**Crystals with the rutile structure: net spin moment per atom and band gap**

Net spin moment per atom and band gap of 6 crystals with the rutile structure, from r2SCAN calculations in VASP. The structures used had been relaxed with PBEsol. The mean atomic mass is not a calculated result. It follows from the formula.

```
crystal  net moment per atom (μB)  band gap (eV)  mean atomic mass (u)
MoO2                          0.7            0.0                  42.6
FePb2                         0.6            0.0                 156.7
VO2                           0.3            0.0                  27.6
NiF2                          0.0            3.0                  32.2
FeF2                          0.0            1.2                  31.3
MnF2                          0.0            3.0                  31.0
```

Mean net spin moment per atom: 0.0 μB for the 3 crystals that contain fluorine, 0.5 μB for the rest. Mostly, a crystal with a larger band gap has a smaller net spin moment per atom.